Calculated maximum gap near the Fermi level and substitution energy for 8 point defects in crystals that contain selenium are given in the table. The calculations used PBE+D3(BJ) as implemented in VASP 6.6.1.

```json
[
  {"crystal": "Ga2In2Se3S", "crystal structure": "P3m1", "defect": "P-doped, cell of 32 atoms", "max. gap near the Fermi level (eV)": 0.206, "substitution energy (eV)": 1.51},
  {"crystal": "WMo2Se3S3", "crystal structure": "Cm", "defect": "As-doped, cell of 27 atoms", "max. gap near the Fermi level (eV)": 0.623, "substitution energy (eV)": 1.30},
  {"crystal": "Mo2TeSe3", "crystal structure": "P3m1", "defect": "As-doped, −1.5% biaxial strain in the (0001) plane, cell of 54 atoms", "max. gap near the Fermi level (eV)": 0.428, "substitution energy (eV)": 1.30},
  {"crystal": "W4Se3S5", "crystal structure": "P3m1", "defect": "Ta-doped, cell of 36 atoms", "max. gap near the Fermi level (eV)": 0.306, "substitution energy (eV)": -0.61},
  {"crystal": "WMo3Se4S4", "crystal structure": "P3m1", "defect": "Ta-doped, cell of 36 atoms", "max. gap near the Fermi level (eV)": 0.307, "substitution energy (eV)": -0.10},
  {"crystal": "WMoSe3S", "crystal structure": "P3m1", "defect": "Bi-doped, cell of 24 atoms", "max. gap near the Fermi level (eV)": 0.767, "substitution energy (eV)": 2.53},
  {"crystal": "Hf4SeS7", "crystal structure": "P3m1", "defect": "Cl-doped, cell of 36 atoms", "max. gap near the Fermi level (eV)": 0.830, "substitution energy (eV)": -0.08},
  {"crystal": "Ga2SeS", "crystal structure": "P-6m2", "defect": "In-doped, cell of 32 atoms", "max. gap near the Fermi level (eV)": 0.985, "substitution energy (eV)": 0.42}
]
```

Of the crystals listed, Bi-doped WMoSe3S has the highest substitution energy, at 2.53 eV, while Ta-doped W4Se3S5 has the lowest, at −0.61 eV. I see no clear relation between the maximum gap near the Fermi level and the substitution energy in this table.